Calculated effective electron mass, minimum direct gap and volume per atom of crystals that contain gallium

The table below lists the effective electron mass, minimum direct gap and volume per atom of 16 crystals that contain gallium, calculated with r2SCAN in VASP 6.6.1.

| crystal | electron mass (mₑ) | minimum direct gap (eV) | volume per atom (Å³) |
|---|---|---|---|
| GaB4N5 (R3m) | 0.49 | 3.400 | 6.92 |
| AlGaB2N4 (P3m1) | 0.47 | 4.294 | 8.43 |
| AlGaCu2O4 (Imm2) | 0.57 | 1.853 | 10.44 |
| GaAl3N4 (Pm) | 0.29 | 4.151 | 10.65 |
| AlGaInN3 (I4mm) | 0.50 | 1.984 | 10.90 |
| GaF3 (R-3c) | 0.51 | 6.119 | 11.53 |
| GaAgO2 (P3m1) | 0.25 | 1.793 | 11.61 |
| Al2Ga3InN6 (R3) | 0.21 | 2.452 | 11.68 |
| LaGaO3 (R-3c) | 0.49 | 4.531 | 11.83 |
| GaInCu2O4 (P2/m) | 0.48 | 0.944 | 12.33 |
| GaIn4BN6 (P3) | 0.09 | 0.611 | 12.88 |
| Ga2PN (Cm) | 0.14 | 0.336 | 15.43 |
| Y5GaN6 (P-6m2) | 0.39 | 1.375 | 16.31 |
| SrTiGaIr (F-43m) | 0.94 | 1.065 | 18.06 |
| Ga6SbAsP4 (C222) | 0.13 | 1.145 | 21.93 |
| AlGaIn2P4 (Cm) | 0.15 | 1.652 | 22.87 |

As a rule, though not in every case, the volume per atom is smaller where the minimum direct gap is larger. LaGaO3 and AlGaCu2O4 go against this tendency. LaGaO3 has the larger minimum direct gap (4.531 eV against 1.853 eV), yet its volume per atom is larger (11.83 Å³ against 10.44 Å³).

AlGaIn2P4 and GaIn4BN6 provide a further counter-example. The minimum direct gap is larger for AlGaIn2P4 than for GaIn4BN6, at 1.652 eV and 0.611 eV respectively, whereas the volume per atom of AlGaIn2P4 (22.87 Å³) is larger than that of GaIn4BN6 (12.88 Å³). The 3 crystals that contain phosphorus have a mean minimum direct gap of 1.044 eV, compared with 2.659 eV for the rest. The calculations cannot confirm that all of these crystals can be made. Some have so far been described only on paper.